The table lists the outward shift of the neighbours, defect formation energy and maximum shift of a host atom of 10 carbon vacancies, calculated with PBEsol in VASP 6.6.1.

| crystal | crystal structure | defect | mean outward shift of neighbours (Å) | defect formation energy (eV) | max. shift of a host atom (Å) |
|---|---|---|---|---|---|
| Zr2HfAlC4 | Pmmm | C vacancy (next to 2 Al, 2 Hf and 2 Zr), cell of 31 atoms | 0.15 | −1.2 | 0.218 |
| HfTi2CN2 | P-3m1 | C vacancy, cell of 23 atoms | 0.10 | 1.2 | 0.097 |
| Hf2InC | P6_3/mmc | C vacancy, cell of 31 atoms | 0.07 | 3.5 | 0.068 |
| Hf2SnC | P6_3/mmc | C vacancy, cell of 31 atoms | 0.06 | 3.5 | 0.057 |
| TiSi3C4 | P3m1 | C vacancy (site 3 of 4), cell of 31 atoms | 0.06 | 3.3 | 0.084 |
| Ti8C5 | R-3m | C vacancy (site 2 of 3), cell of 25 atoms | 0.05 | −0.3 | 0.053 |
| TaNb2CN2 | P-6m2 | C vacancy, +1.5% biaxial strain in the (0001) plane, cell of 23 atoms | 0.03 | 2.1 | 0.035 |
| Nb2CN | Imm2 | C vacancy, cell of 31 atoms | 0.03 | 1.6 | 0.036 |
| SiPbC2 | P3m1 | C vacancy (site 4 of 6), cell of 35 atoms | 0.01 | 2.8 | 0.323 |
| ZnCdC4S4N4 | I-4 | C vacancy, cell of 27 atoms | −0.30 | 1.9 | 0.997 |

The outward shift of the neighbours ranges from −0.30 Å for the C vacancy in ZnCdC4S4N4 to 0.15 Å for the C vacancy in Zr2HfAlC4. Across the table, knowing the outward shift of the neighbours of a crystal says little about its defect formation energy. A mean outward shift of the neighbours of 0.10 Å holds for the 4 crystals that contain hafnium, and a mean of −0.02 Å for all others.

The defects are neutral, and their energies refer to atoms exchanged with the pure elements.